For 6 crystals of space group Amm2, band gap and lattice thermal conductivity at 300 K were calculated with r2SCAN using the unnamed plane-wave code. The results are given below.

| crystal | band gap (eV) | lattice thermal conductivity at 300 K (W/(m K)) |
|---|---|---|
| MgZnCd2Se4 | 1.6 | 6 |
| Al3InP4 | 1.7 | 38 |
| In4SbAs3 | 0.0 | 14 |
| AlGa3Sb4 | 0.6 | 36 |
| Al2In2BiP3 | 0.4 | 12 |
| Ga4Sb3As | 0.0 | 22 |

From these data, no systematic connection between lattice thermal conductivity at 300 K and band gap can be stated. For the subset of 3 crystals that contain antimony, the average band gap is 0.2 eV. The complementary subset averages 1.2 eV.